## Band gaps of crystals that contain silicon

Below are 7 crystals that contain silicon. Their band gaps come from calculations with HSE06 in VASP 6.6.1. The relaxation of the structures was done beforehand, with r2SCAN. The column with the mean atomic mass needs no calculation. The formula is enough to find it.

```
crystal	band gap (eV)	mean atomic mass (u)
ScAuSi (P-6m2)	0.00	90
NbRhSi (half-Heusler)	1.16	75
WMoSi4 (P4/nmm)	0.00	65
Cu2HgSiO4 (Pmn2_1)	0.23	52
Si2Ge (I4_1/amd)	1.07	43
TiSi3O8 (P3)	6.13	22
SiO2 (P6_222)	7.51	20
```

The mean atomic mass and the band gap tend to move in opposite directions. A crystal with a higher mean atomic mass usually has a smaller band gap. NbRhSi and Cu2HgSiO4 go against this trend. The mean atomic mass of NbRhSi is higher (75 u against 52 u). But its band gap is larger (1.16 eV against 0.23 eV). The mean band gap is 4.62 eV for the 3 crystals that contain oxygen. It is 0.56 eV for the other crystals.